For each of 10 crystals of space group P3m1, the table shows the minimum direct gap and volume per atom. These are calculated values (PBE, VASP).

| crystal | minimum direct gap (eV) | volume per atom (Å³) |
|---|---|---|
| BeCdO2 | 0.8 | 11.46 |
| ScInO3 | 2.0 | 12.22 |
| CaLiLaHf3O9 | 3.6 | 14.03 |
| NaLiSO | 0.3 | 17.02 |
| Zn2BeHgS4 | 1.1 | 20.21 |
| Si5Ge7 | 0.5 | 22.25 |
| AlGaSbP | 0.2 | 25.28 |
| Mg2Cd2TeS3 | 0.4 | 26.78 |
| Al2InSb3 | 0.4 | 32.20 |
| Zn2Cd3HgTe6 | 0.2 | 34.08 |

Where the volume per atom is larger, the minimum direct gap is usually smaller. CaLiLaHf3O9 and BeCdO2 are an exception. CaLiLaHf3O9 has a larger volume per atom than BeCdO2 (14.03 Å³ and 11.46 Å³), but a larger minimum direct gap (3.6 eV and 0.8 eV).

Here is a further case. NaLiSO has a volume per atom of 17.02 Å³ and a minimum direct gap of 0.3 eV. Si5Ge7 has a larger volume per atom of 22.25 Å³, yet its minimum direct gap is larger, at 0.5 eV. The largest volume per atom belongs to Zn2Cd3HgTe6 (34.08 Å³), the smallest volume per atom to BeCdO2 (11.46 Å³). The 4 crystals that contain oxygen have a mean volume per atom of 13.68 Å³, the rest one of 26.80 Å³. With PBE, expect slightly larger volumes than measured, and therefore slightly lower densities.